The minimum direct gap, mean nearest-neighbour distance and surface energy tabulated here were calculated for 6 films that contain titanium. The calculations used LDA and were run in CP2K 2026.2.

| crystal | crystal structure | film | minimum direct gap (eV) | mean nearest-neighbour distance (Å) | surface energy (J/m²) |
|---|---|---|---|---|---|
| TiSnS4(110) | Imma | 7.5 Å | 0.538 | 2.362 | 0.48 |
| KLaTi2O6(100) | I-42m | 10.9 Å | 2.381 | 1.978 | 1.23 |
| TiSnO4(010) | Cmmm | 6.7 Å | 2.445 | 1.921 | 0.82 |
| ZrTiO4(001) | P2/c | 10.3 Å | 2.206 | 1.921 | 1.30 |
| TiO2(001) | I4_1/amd | 4.9 Å | 2.130 | 1.900 | 1.43 |
| TiSiO4(100) | Cmmm | 15.7 Å | 0.836 | 1.779 | 1.15 |

There is no evident trend linking the minimum direct gap to the surface energy across these entries. In terms of minimum direct gap, TiSnO4(010) (2.445 eV) and TiSnS4(110) (0.538 eV) mark the two ends of the range.